Crystals that contain aluminium: minimum direct gaps

Listed here are 18 crystals that contain aluminium with their minimum direct gaps, as calculated with HSE06@PBE in GPAW. The structures used here had been relaxed beforehand with PBEsol, not with the method of the calculations themselves. Unlike the other columns, the mean atomic mass comes from the formula and not from any calculation.

| crystal | structure | minimum direct gap (eV) | mean atomic mass (u) |
|---|---|---|---|
| AlGa4BAs6 | Cm | 0.7 | 63.9 |
| Al5GaSb4P2 | Cm | 1.1 | 62.8 |
| Al2SbAs | Cm | 1.2 | 62.7 |
| Al4Ga2As5P | Cm | 1.8 | 54.4 |
| Al2In2AsP3 | Pmm2 | 2.1 | 56.4 |
| Al5As4P | I-4 | 2.6 | 46.6 |
| AlGa2N3 | Immm | 2.6 | 34.7 |
| AlBiO4 | P3_221 | 2.9 | 50.0 |
| Sr2NbAlO6 | P4/mmm | 3.1 | 39.1 |
| YAl3Ga2N6 | P3m1 | 3.5 | 32.8 |
| AlGa2N3 | P6_3mc | 3.8 | 34.7 |
| LuAl2BiO6 | Fm-3m | 4.1 | 53.4 |
| Cs3AlO3 | P2_1/c | 4.2 | 67.7 |
| Al4GaIn3O12 | R3 | 4.4 | 35.7 |
| Al2Ga3BN6 | Cm | 4.4 | 29.8 |
| Al2GaN3 | Imm2 | 4.6 | 27.6 |
| TaNbAl2O8 | Pnc2 | 5.0 | 38.0 |
| AlPO4 | P3_221 | 7.7 | 20.3 |

A higher mean atomic mass mostly goes with a smaller minimum direct gap in this table. The tendency does not hold for Cs3AlO3 and Al5As4P: with 67.7 u the mean atomic mass of Cs3AlO3 is higher than the 46.6 u of Al5As4P, while the minimum direct gap of Cs3AlO3, 4.2 eV, is larger than that of Al5As4P, 2.6 eV. Likewise, LuAl2BiO6 runs against the tendency when set beside AlGa2N3 (Immm): its mean atomic mass is higher (53.4 u against 34.7 u), while its minimum direct gap is larger (4.1 eV against 2.6 eV).